Below are 10 crystals of space group P-3m1 with their minimum direct gaps, as calculated in FLEUR with PBEsol. The crystal structures had been relaxed with PBE before these calculations. The mean atomic mass in the table comes straight from the formula, not from the calculations.

| crystal | minimum direct gap (eV) | mean atomic mass (u) |
|---|---|---|
| Pb3TeS2 | 0.5 | 135.55 |
| SrMg2Bi2 | 0.4 | 110.84 |
| LaLu2YO6 | 3.1 | 67.38 |
| YIn2N3 | 0.7 | 60.09 |
| AlGaAg2O4 | 2.0 | 47.06 |
| ScInCu2O4 | 0.9 | 43.86 |
| LaScF6 | 5.1 | 37.23 |
| ScAlCu2O4 | 2.2 | 32.88 |
| Sr2Li2Mg2O5 | 3.5 | 28.88 |
| YScAl2O6 | 4.0 | 28.38 |

On the whole, the minimum direct gap and the mean atomic mass move in opposite directions: a larger minimum direct gap tends to come with a lower mean atomic mass. LaLu2YO6 and ScInCu2O4 do not follow this. The minimum direct gap of LaLu2YO6 is larger (3.1 eV versus 0.9 eV), but its mean atomic mass of 67.38 u is higher than the 43.86 u of ScInCu2O4. The minimum direct gap ranges from 0.4 eV for SrMg2Bi2 up to 5.1 eV for LaScF6.